For 12 crystals of space group Pmmm that contain oxygen, the density and lattice parameter a were calculated with SevenNet-l3i5 using SevenNet 0.13.0, and the results are given below. Mean atomic masses were taken from the formulas and did not come from the calculations.

| crystal | mean atomic mass (u) | density (g/cm³) | a (Å) |
|---|---|---|---|
| BaZrHfPbO6 | 71.02 | 7.916 | 4.21 |
| SrHfTiPbO6 | 61.72 | 7.684 | 4.08 |
| TaNbO5 | 50.55 | 5.873 | 3.88 |
| HfTi2TaO8 | 48.60 | 6.923 | 3.07 |
| BaSrCoNiO5 | 46.95 | 5.824 | 3.80 |
| HfSiGe2O8 | 39.99 | 6.528 | 2.93 |
| KNaNbSbO6 | 37.27 | 4.802 | 4.02 |
| Na3InO2 | 35.96 | 3.393 | 3.33 |
| Zr3SiO8 | 35.81 | 5.656 | 3.67 |
| SiGe2SnO8 | 35.00 | 5.789 | 2.94 |
| Zr2SiGeO8 | 34.26 | 5.131 | 3.03 |
| MgCoO2 | 28.81 | 4.904 | 2.97 |

A higher mean atomic mass generally went together with a larger lattice parameter a. HfTi2TaO8 and KNaNbSbO6 did not follow this tendency. HfTi2TaO8 had the higher mean atomic mass of the two (48.60 u against 37.27 u), but its lattice parameter a of 3.07 Å was smaller than the 4.02 Å of KNaNbSbO6. HfSiGe2O8 also departed from the tendency when compared with Zr3SiO8. Its mean atomic mass was higher (39.99 u against 35.81 u), but its lattice parameter a was smaller (2.93 Å against 3.67 Å). The calculated lattice parameter a was largest for BaZrHfPbO6 (4.21 Å) and smallest for HfSiGe2O8 (2.93 Å).